Table of mean nearest-neighbour distance and surface energy for films that contain yttrium

Each row is one of 12 films that contain yttrium. The columns give the mean nearest-neighbour distance and surface energy. These are calculated values, obtained with PBE in GPAW.

```
crystal	crystal structure	film	mean nearest-neighbour distance (Å)	surface energy (J/m²)
YGe(100)	Cmcm	8.6 Å	2.80	1.5
LuYO3(11-20)	P3m1	5.5 Å	2.13	1.5
Ba2YTaO6(110)	Fm-3m	9.0 Å	2.16	1.3
YGa2Pt2(100)	I4/mmm	8.3 Å	2.59	1.3
Y2C(11-20)	R-3m	7.2 Å	2.29	1.2
YGa2(11-20)	P6/mmm	8.5 Å	2.73	1.2
YAlGe(100)	Cmcm	8.1 Å	2.77	1.1
YZnAsO(100)	P4/nmm	5.9 Å	2.31	1.0
KYC4(010)	C2/m	5.8 Å	1.74	0.7
CaYAgGe(100)	C2/m	5.5 Å	2.86	0.6
KYS2(11-20)	R-3m	4.1 Å	2.74	0.5
YF3(010)	Pnma	10.4 Å	2.23	0.4
```

The largest mean nearest-neighbour distance belongs to CaYAgGe(100) (2.86 Å). The smallest mean nearest-neighbour distance belongs to KYC4(010) (1.74 Å). The surface energy does not follow the mean nearest-neighbour distance in any clear way in these data.